## Calculated mean nearest-neighbour distance, shear modulus, longitudinal speed of sound and transverse speed of sound for crystals of space group Pm-3m

This page collects the mean nearest-neighbour distance, shear modulus, longitudinal speed of sound and transverse speed of sound of 11 crystals of space group Pm-3m, as calculated with PET-OMAD-S in UPET.

<table>
<tr><th>crystal</th><th>mean nearest-neighbour distance (Å)</th><th>shear modulus (GPa)</th><th>longitudinal speed of sound (km/s)</th><th>transverse speed of sound (km/s)</th></tr>
<tr><td>K4ICl3</td><td>3.25</td><td>8.46</td><td>3.42</td><td>1.893</td></tr>
<tr><td>Mg4Te3S</td><td>2.88</td><td>34.51</td><td>4.84</td><td>2.780</td></tr>
<tr><td>Ca3PbS4</td><td>2.86</td><td>34.68</td><td>5.09</td><td>2.927</td></tr>
<tr><td>Mg8SiSn3</td><td>2.82</td><td>26.36</td><td>4.81</td><td>2.833</td></tr>
<tr><td>LiAg3Br4</td><td>2.82</td><td>10.77</td><td>3.12</td><td>1.340</td></tr>
<tr><td>Sr3SbN</td><td>2.78</td><td>44.01</td><td>4.72</td><td>2.996</td></tr>
<tr><td>Hf3TiN4</td><td>2.22</td><td>155.70</td><td>6.12</td><td>3.577</td></tr>
<tr><td>HfTa3CN3</td><td>2.21</td><td>151.66</td><td>5.82</td><td>3.185</td></tr>
<tr><td>TiTa3C4</td><td>2.20</td><td>165.35</td><td>6.42</td><td>3.652</td></tr>
<tr><td>Mg3ZnO4</td><td>2.12</td><td>113.48</td><td>8.55</td><td>5.059</td></tr>
<tr><td>BaB6</td><td>1.94</td><td>147.67</td><td>8.87</td><td>5.805</td></tr>
</table>

- There is a general tendency here: where the shear modulus is higher, the transverse speed of sound is usually higher as well.
- Comparing Hf3TiN4 and Mg3ZnO4 shows an exception. The shear modulus is higher for Hf3TiN4 (155.70 GPa) than for Mg3ZnO4 (113.48 GPa). The transverse speed of sound, however, is lower for Hf3TiN4 (3.577 km/s) than for Mg3ZnO4 (5.059 km/s).
- TiTa3C4 has the highest shear modulus in the table, at 165.35 GPa, while K4ICl3 has the lowest shear modulus, at 8.46 GPa.